# Calculated mean nearest-neighbour distance, density and minimum direct gap for crystals of two elements

All values in the table come from WC calculations in SIESTA, and they cover the mean nearest-neighbour distance, density and minimum direct gap of 15 crystals of two elements.

| crystal | structure | mean nearest-neighbour distance (Å) | density (g/cm³) | minimum direct gap (eV) |
|---|---|---|---|---|
| SnO2 | P4_2/mnm | 2.0803 | 6.70 | 0.4 |
| Si7Ge | P3m1 | 2.3689 | 2.71 | 0.8 |
| Ga2S3 | Imm2 | 2.2653 | 3.68 | 1.4 |
| Na2Te | antifluorite | 3.1506 | 2.99 | 2.1 |
| Li3N | P6_3/mmc | 2.0669 | 1.64 | 2.2 |
| SrS | rock salt | 2.9917 | 3.71 | 2.9 |
| MgH2 | Pnma | 1.9931 | 1.78 | 3.2 |
| SbF3 | Fm-3m | 2.4355 | 6.67 | 3.4 |
| MgH2 | Pa-3 | 1.9606 | 1.59 | 3.5 |
| La2O3 | P-3m1 | 2.4273 | 6.72 | 3.9 |
| Si3N4 | I-43d | 1.7538 | 3.43 | 4.0 |
| Li2S | antifluorite | 2.4764 | 1.63 | 4.1 |
| HfO2 | I4/m | 1.9754 | 8.36 | 4.6 |
| CsBr | CsCl type | 3.6561 | 4.70 | 4.7 |
| LiBr | rock salt | 2.7231 | 3.57 | 4.9 |

No clear link shows up between the mean nearest-neighbour distance and the density in this set. HfO2 has the highest density in the table, at 8.36 g/cm³, and MgH2 (Pa-3) the lowest, at 1.59 g/cm³.